The maximum atomic spin moment and volume per atom of 9 crystals that contain nickel were calculated with PBE, using VASP, and are collected in the table.

| crystal | structure | max. spin moment of an atom (μB) | volume per atom (Å³) |
|---|---|---|---|
| YNi4B4 | P4_2/nmc | 0.0 | 9.9 |
| Zr9NiMo4 | P6_3/mmc | 0.0 | 20.2 |
| Ga3Ni5Pb2 | Cmcm | 0.0 | 15.3 |
| Co10NiIr | P3m1 | 1.7 | 11.3 |
| MnNiPI | P3m1 | 3.4 | 18.4 |
| Fe2NiCuPt4 | P4/mmm | 3.2 | 13.9 |
| Hf9NiMo4 | P6_3/mmc | 0.0 | 19.6 |
| Mn6NiPt5 | Pmmm | 3.8 | 14.7 |
| Co3Ni3Ru2 | P4mm | 1.5 | 11.7 |

The maximum atomic spin moment shows no systematic dependence on the volume per atom among these crystals.